### Crystals of space group Fm-3m that contain boron and their calculated net spin moment per atom, lattice parameter a and formation energy

We consider 8 crystals of space group Fm-3m that contain boron. Their net spin moment per atom, lattice parameter a and formation energy, given in the table, are results of PBE calculations carried out in VASP.

```
crystal       net moment per atom (μB)  a (Å)  formation energy (eV/atom)
Co21W2B6                         0.616  10.44                       -0.22
V2Co21B6                         0.641  10.40                       -0.25
Ta2Co21B6                        0.647  10.49                       -0.28
Nb2Co21B6                        0.647  10.49                       -0.27
FeCo20Re2B6                      0.681  10.44                       -0.20
V2Fe8Co13B6                      0.923  10.47                       -0.22
Zr2Fe8Co13B6                     1.000  10.64                       -0.24
Sc2Fe21B6                        1.420  10.72                       -0.24
```

The lattice parameter a ranges from 10.40 Å for V2Co21B6 to 10.72 Å for Sc2Fe21B6. In most cases, the crystals whose net spin moment per atom is larger are also those whose lattice parameter a is larger.

One exception is FeCo20Re2B6. Its net spin moment per atom of 0.681 μB exceeds the 0.647 μB of Ta2Co21B6, while its lattice parameter a, at 10.44 Å, is smaller than that of Ta2Co21B6, at 10.49 Å. For the 4 crystals that contain iron, the mean lattice parameter a amounts to 10.57 Å, compared with 10.46 Å for the remainder of the table.